What follows are calculated mean nearest-neighbour distance and formation energy for 13 crystals that contain yttrium. I did the calculations in VASP 6.6.1 at the PBEsol level. Unlike the other columns, the mean atomic mass needs no calculation. The formula determines it.

```
crystal,mean nearest-neighbour distance (Å),formation energy (eV/atom),mean atomic mass (u)
LuY (R-3m),3.444,0.038,131.9
Y2MgSb2 (P4/mbm),3.002,-0.888,89.1
Y3ZnTlP4 (P-43m),2.613,-0.749,73.4
Y2MgGe2 (P4/mbm),2.742,-0.855,69.5
YCo4B (P6/mmm),2.225,-0.325,55.9
Y3InN4 (Pm-3m),2.409,-1.354,54.7
YAlInP3 (I4mm),2.577,-0.562,53.9
Y3GaN4 (P3m1),2.147,-1.293,49.1
YGa3B3 (R3m),1.957,0.193,47.2
Y3Sc2InN6 (P3m1),2.332,-1.574,46.3
YSc2Ga3N6 (C2),2.125,-1.016,39.3
Y2Sc2AlN5 (R3m),2.252,-1.743,36.5
Y2Sc3AlN6 (C2/m),2.215,-1.783,35.3
```

LuY comes out on top in mean nearest-neighbour distance at 3.444 Å, while YGa3B3 sits at the bottom with 1.957 Å. As far as I can see, mean atomic mass and mean nearest-neighbour distance tend to rise together here. Y3GaN4 and Y2Sc2AlN5 don't fit the trend. Although Y3GaN4 has the higher mean atomic mass (49.1 u versus 36.5 u), its mean nearest-neighbour distance is smaller: 2.147 Å against 2.252 Å.